## Computed minimum optical phonon frequency, Young's modulus and Poisson's ratio for crystals of space group Pm

We report here the minimum optical phonon frequency, Young's modulus and Poisson's ratio of 9 crystals of space group Pm, as calculated at the PET-MAD-S 1.6+D3(BJ) level in UPET 0.3.1.

| crystal | min. optical phonon at Γ (cm⁻¹) | Young's modulus (GPa) | Poisson's ratio |
|---|---|---|---|
| Bi4Se3SI4 | 24.91 | 23 | 0.293 |
| Mo4Te2Se3S3 | 26.06 | 83 | 0.191 |
| GaIn3Te4 | 35.29 | 37 | 0.262 |
| Bi3SbTe3Se3 | 37.23 | 44 | 0.272 |
| ScSb3Te4Se2 | 39.80 | 43 | 0.232 |
| BiSb3Te4Se2 | 41.03 | 43 | 0.253 |
| Al10SbAsP8 | 53.33 | 110 | 0.261 |
| Sn4SeS7 | 67.77 | 56 | 0.263 |
| Al4AsP3 | 89.85 | 117 | 0.258 |

Broadly speaking, the minimum optical phonon frequency follows the Young's modulus: where one is higher, the other is usually higher. This tendency is not without exceptions. Mo4Te2Se3S3 has a higher Young's modulus than BiSb3Te4Se2 (83 GPa against 43 GPa), yet its minimum optical phonon frequency is lower (26.06 cm⁻¹ against 41.03 cm⁻¹). At 117 GPa, the Young's modulus of Al4AsP3 is the highest in the set. The lowest value, 23 GPa, belongs to Bi4Se3SI4. Crystals that contain selenium, of which there are 6, show a mean Young's modulus of 49 GPa, against 88 GPa for the rest of the table.